# Calculated volume per atom and band gap of crystals that contain sulfur

Listed below are 15 crystals that contain sulfur with their volume per atom and band gap. All values were computed with r2SCAN+rVV10 using the unnamed code.

| crystal | structure | volume per atom (Å³) | band gap (eV) |
|---|---|---|---|
| Li2S | antifluorite | 15.2 | 3.80 |
| BeS | zinc blende | 14.3 | 3.52 |
| GaS | P6_3/mmc | 21.6 | 1.86 |
| CdS | P6_3mc | 25.0 | 1.56 |
| PbS | Cmcm | 25.8 | 1.34 |
| WS2 | P6_3/mmc | 18.1 | 1.14 |
| MoS2 | P6_3/mmc | 18.1 | 1.02 |
| MoS2 | 3R-MoS2 type | 18.0 | 1.02 |
| MoS2 | 2H-MoS2 type | 18.1 | 1.01 |
| CdS | rock salt | 20.0 | 0.73 |
| Zr2Se3S | Pm | 25.0 | 0.69 |
| TiS2 | CdI2 type | 19.3 | 0.13 |
| SiS2 | 2H-MoS2 type | 18.2 | 0.00 |
| TaS2 | CdI2 type | 19.5 | 0.00 |
| Hf2S | P6_3/mmc | 19.2 | 0.00 |

No clear relation between band gap and volume per atom appears in this table. The volume per atom ranges from 14.3 Å³ for BeS to 25.8 Å³ for PbS.